Crystals of three elements: calculated shear modulus and longitudinal speed of sound

I calculated the shear modulus and longitudinal speed of sound of 17 crystals of three elements with SevenNet-0, using SevenNet, and collect the results in the table below. The mean atomic mass column requires no calculation, as it is determined by the formula of each crystal.

```
crystal                    shear modulus (GPa)  mean atomic mass (u)  longitudinal speed of sound (km/s)
Mg3Zn2O5 (C2/m)                          77.82                 28.37                                 7.3
Mg6TeSe5 (P3m1)                          16.90                 55.69                                 4.5
Mn5In6Co (Immm)                          26.43                 85.21                                 3.6
GaIn3Sb4 (Pm-3m)                         17.82                112.65                                 3.3
MnInNi2 (Pm-3m)                          20.87                 71.79                                 4.1
TaW3Mo2 (Amm2)                           32.97                154.06                                 4.5
MnZn4S5 (P6_3mc)                         24.78                 47.68                                 5.1
SiCO4 (P2_1)                             42.84                 17.35                                 6.5
ZnCo2Si (P4/mmm)                         65.39                 52.83                                 6.4
MnCdSe2 (I-42d)                          13.99                 81.32                                 3.8
Nb2V3Mo (R-3m)                           37.92                 72.43                                 5.7
ZrTaSi4 (C2/m)                           47.89                 64.09                                 5.6
YNbO4 (Imm2)                             15.63                 40.97                                 6.1
MgCd4O5 (Cm)                             22.93                 55.39                                 4.7
TiMoC (I-4m2)                            97.26                 51.94                                 7.0
AlInO3 (R-3c)                            59.76                 37.96                                 6.4
CaGeO3 (cubic perovskite)               110.23                 32.14                                 8.0
```

In this set, the shear modulus is highest for CaGeO3 and lowest for MnCdSe2, at 110.23 GPa and 13.99 GPa respectively. I observe a general tendency for the longitudinal speed of sound to be higher in crystals whose shear modulus is higher, with some exceptions. An exception is Mn5In6Co: its shear modulus of 26.43 GPa is higher than that of YNbO4 (15.63 GPa), but its longitudinal speed of sound is lower, 3.6 km/s compared with 6.1 km/s.